I ran BLYP+D3(BJ) calculations in the unnamed code for 8 crystals that contain selenium, and the table gives the volume per atom and density that came out of them. The column for mean atomic mass needs no calculation. It follows from the formula of each crystal.

| crystal | mean atomic mass (u) | volume per atom (Å³) | density (g/cm³) |
|---|---|---|---|
| MgSe (rock salt) | 51.64 | 19.53 | 4.4 |
| YSe (rock salt) | 83.94 | 23.19 | 6.0 |
| CdSe (rock salt) | 95.69 | 22.79 | 7.0 |
| CdSe (wurtzite) | 95.69 | 28.63 | 5.5 |
| PtSe2 (CdI2 type) | 117.67 | 20.00 | 9.8 |
| Bi2Se3 (R-3m) | 130.97 | 28.23 | 7.7 |
| HgSe (zinc blende) | 139.78 | 29.81 | 7.8 |
| PbSe (rock salt) | 143.09 | 29.17 | 8.1 |

- The density ranges from 4.4 g/cm³ for MgSe to 9.8 g/cm³ for PtSe2.
- Crystals with a higher density mostly have a higher mean atomic mass as well.
- Compare PtSe2 with HgSe. Although PtSe2 has the higher density, 9.8 g/cm³ against 7.8 g/cm³, its mean atomic mass of 117.67 u is lower than that of HgSe, 139.78 u.
- Compared with PtSe2, HgSe has the heavier atoms and still the lower density, because its volume per atom of 29.81 Å³ exceeds the 20.00 Å³ of PtSe2.